### Results for crystals that contain sulfur: band gaps

The table lists band gaps for 8 crystals that contain sulfur, calculated with TASK in VASP 6.6.1. Structural relaxation was carried out in advance with r2SCAN, and the values were calculated for those structures. The mean atomic mass in the table comes from the formula of each crystal rather than from the calculations.

| crystal | structure | band gap (eV) | mean atomic mass (u) |
|---|---|---|---|
| MgHg2Se2S | P3m1 | 0.0 | 102.6 |
| SrNiS2O | Cmcm | 0.0 | 45.3 |
| Cu2HgGeS4 | I-42m | 0.7 | 66.1 |
| MgZn2Se2S | P3m1 | 1.1 | 57.5 |
| MgCd2Se2S | P3m1 | 1.4 | 73.2 |
| Sn2SeS3 | C2 | 2.9 | 68.8 |
| Ga2S3 | Imm2 | 2.9 | 47.1 |
| SnS2 | I-42d | 3.1 | 60.9 |

Within the series MgZn2Se2S 1.1 eV, MgCd2Se2S 1.4 eV, MgHg2Se2S 0.0 eV, where one element is replaced by the next one down its group, the band gap follows no steady direction. Sorting the crystals by band gap does not bring any clear order into their mean atomic masses.